For 10 indium-doped crystals, the change in volume per atom, maximum gap near the Fermi level and distance to the site's neighbours given below were obtained from rVV10 calculations performed in the unnamed code.

```
crystal      crystal structure                      defect  change in volume (%)  max. gap near the Fermi level (eV)  mean distance to neighbours (Å)
GeS2                  P4_2/nmc  In-doped, cell of 54 atoms                   1.1                                 0.7                            2.486
AlGa7Se5S3                P3m1  In-doped, cell of 48 atoms                   0.8                                 0.7                            2.592
PtS2                 CdI2 type  In-doped, cell of 27 atoms                   1.0                                 0.3                            2.627
SiSe2                     Ibam  In-doped, cell of 48 atoms                   0.6                                 1.3                            2.628
Hf2SnSe3S3                P3m1  In-doped, cell of 36 atoms                  -0.7                                 0.4                            2.661
W3MoSe8                   Imm2  In-doped, cell of 24 atoms                   3.5                                 0.4                            2.714
Bi4Se3S3                    Pm  In-doped, cell of 40 atoms                   0.3                                 1.0                            3.107
BiSbTe3                    R3m  In-doped, cell of 35 atoms                  -0.9                                 0.4                            3.115
GeBi2Sb2Te7               P3m1  In-doped, cell of 36 atoms                  -0.2                                 0.3                            3.120
Ga2SnI6                     R3  In-doped, cell of 36 atoms                  -0.3                                 1.2                            3.258
```

The table reveals no consistent connection between distance to the site's neighbours and maximum gap near the Fermi level. In-doped PtS2 (2.627 Å) and In-doped SiSe2 (2.628 Å) are nearly matched in distance to the site's neighbours. Their maximum gap near the Fermi level, by contrast, is 0.3 eV and 1.3 eV, respectively.